For 11 point defects in crystals that contain nickel I ran PBE calculations in GPAW. The table shows the resulting defect formation energy and gap between filled and empty levels.

```
crystal	crystal structure	defect	defect formation energy (eV)	gap between filled and empty levels (eV)
InNi2SbO6	R3	Sb-on-Ni antisite (site 2 of 2), cell of 40 atoms	1.2	0.000
NiN2O6	Pa-3	O vacancy, cell of 35 atoms	1.2	0.758
NiF2	P4_2/mnm	H interstitial, cell of 25 atoms	1.3	0.000
HfNiSi	I-4m2	Ni vacancy, −0.75% biaxial strain in the (001) plane, cell of 23 atoms	1.6	0.144
RbNiCl3	P6_3/mmc	Cl vacancy, cell of 29 atoms	1.8	0.192
TiNiSn	half-Heusler	Sn-on-Ti antisite, cell of 24 atoms	2.0	0.117
NiH2SO5	C2/c	H vacancy, cell of 35 atoms	2.0	0.172
NiS	P4_2/mmc	S vacancy, cell of 31 atoms	2.5	0.028
Ti7NiSi8	Cm	Ti vacancy (site 4 of 5), cell of 31 atoms	3.0	0.000
Hf4Ni4Si3Ge	P-43m	Ge interstitial, cell of 25 atoms	3.4	0.000
MgNiF4	Cmmm	F vacancy (next to 1 Mg and 2 Ni), cell of 23 atoms	4.3	0.524
```

The gap between filled and empty levels tells you little about the defect formation energy in this table. I don't see a consistent pattern. All defects here are neutral, with energies given for atoms exchanged with the pure elements.